Calculated change in volume per atom, distance to the site's neighbours and substitution energy are given here for 7 point defects in crystals that contain gallium. The method is PET-OMAD-S, and the program is UPET 0.3.1.

```
crystal     crystal structure                      defect  change in volume (%)  mean distance to neighbours (Å)  substitution energy (eV)
Al3Ga2InP6                 Pm  Zn-doped, cell of 24 atoms                 −0.13                           2.3632                     0.846
Ta2Ga3                   P4/m  In-doped, cell of 30 atoms                  1.14                           2.8920                     0.806
GaIn4As5                  R3m  Cd-doped, cell of 30 atoms                 −0.23                           2.6053                     0.673
GaSb              zinc blende  Sn-doped, cell of 32 atoms                  0.12                           2.6018                     0.622
BaGa2                  P4/nmm  Cd-doped, cell of 24 atoms                  1.57                           2.8278                     0.398
Ga2In3                 I4/mmm  Sn-doped, cell of 25 atoms                  0.19                           3.3102                     0.037
Ga3AsPN                  P3m1   S-doped, cell of 24 atoms                 −0.63                           2.3797                    −1.103
```

In most pairs of crystals, the one with the larger distance to the site's neighbours also has the larger change in volume per atom. The tendency fails for Sn-doped Ga2In3 and Cd-doped BaGa2. The distance to the site's neighbours is 3.3102 Å for Sn-doped Ga2In3 and 2.8278 Å for Cd-doped BaGa2. The change in volume per atom is 0.19 % for Sn-doped Ga2In3 and 1.57 % for Cd-doped BaGa2, so that of Sn-doped Ga2In3 is smaller. The defects are neutral. Their energies refer to atoms exchanged with the pure elements.